## Ionisation energy, band gap and electron affinity across a set of films with (11-20) faces

The table below lists the ionisation energy, band gap and electron affinity of 13 films with (11-20) faces, which I calculated with r2SCAN+rVV10 in VASP 6.6.1. The geometries came from an earlier relaxation with PBE.

```
crystal             crystal structure                    film  ionisation energy (eV)  band gap (eV)  electron affinity (eV)
BaCO3(11-20)                      R3m                  10.8 Å                     5.4            4.5                    0.87
CsBiF6(11-20)                     R-3                  12.4 Å                    10.0            3.3                    6.70
Mg2BeCd2Te5(11-20)                R3m                   4.5 Å                     6.0            2.9                    3.15
MgZnTe2(11-20)                   P3m1                   8.9 Å                     5.9            2.7                    3.20
GaAlSb2(11-20)                   P3m1                   4.4 Å                     5.5            1.6                    3.81
SnPbSeS(11-20)                    R3m                   4.3 Å                     4.9            1.6                    3.31
Pb2SeS(11-20)                    R-3m                   8.6 Å                     4.9            1.5                    3.40
Ga2SbP(11-20)                       –  8 Å, Sb at the surface                     5.2            1.5                    3.74
Al3GaSb3As(11-20)                 R3m                   8.6 Å                     5.1            1.0                    4.09
TiSi3C4(11-20)                   P3m1                   7.8 Å                     4.9            1.0                    3.89
Ga5Sb3As2(11-20)                  R3m                   8.5 Å                     4.9            0.9                    4.00
InSb(11-20)                  wurtzite                  11.7 Å                     4.9            0.9                    3.99
Bi(11-20)                        R-3m                   6.9 Å                     4.7            0.3                    4.35
```

There was a general tendency for a larger band gap to go with a higher ionisation energy. One exception was SnPbSeS(11-20): its band gap was larger than that of Al3GaSb3As(11-20) (1.6 eV against 1.0 eV), yet its ionisation energy was lower (4.9 eV against 5.1 eV). The lowest ionisation energy belonged to Bi(11-20) (4.7 eV) and the highest ionisation energy to CsBiF6(11-20) (10.0 eV).